Crystals of space group C2/c: volume per atom, Young's modulus, density and transverse speed of sound

The table below lists the volume per atom, Young's modulus, density and transverse speed of sound of 11 crystals of space group C2/c, and every value in it was calculated with PET-OMAD-S in UPET.

\begin{tabular}{lrrrr}
\hline
crystal & volume per atom (Å³) & Young's modulus (GPa) & density (g/cm³) & transverse speed of sound (km/s) \\
\hline
Li3HF2 & 8.0 & 124.1 & 2.064 & 5.136 \\
Si5Sn3 & 24.9 & 81.5 & 4.137 & 2.768 \\
AlInSe2 & 25.1 & 29.7 & 4.965 & 1.526 \\
K2Bi4S7 & 28.3 & 21.5 & 5.137 & 1.259 \\
ScAlInN3 & 10.8 & 301.6 & 5.889 & 4.540 \\
Sc3Ga2InN6 & 10.8 & 284.2 & 6.036 & 4.307 \\
ScTaO4 & 10.9 & 170.8 & 7.374 & 2.958 \\
AuSb4 & 26.4 & 40.2 & 8.612 & 1.299 \\
LuTaO4 & 11.8 & 165.9 & 9.848 & 2.546 \\
TaNbC2 & 11.0 & 373.1 & 11.253 & 3.590 \\
Hf4CN3 & 11.6 & 407.0 & 13.764 & 3.460 \\
\hline
\end{tabular}

As a rule of thumb for this table, a higher Young's modulus mostly comes with a higher transverse speed of sound, even if not every pair of crystals follows it. The comparison of Hf4CN3 with Li3HF2 goes against the trend. Although Hf4CN3 has the higher Young's modulus of the two, 407.0 GPa rather than 124.1 GPa, its transverse speed of sound is lower: 3.460 km/s against 5.136 km/s.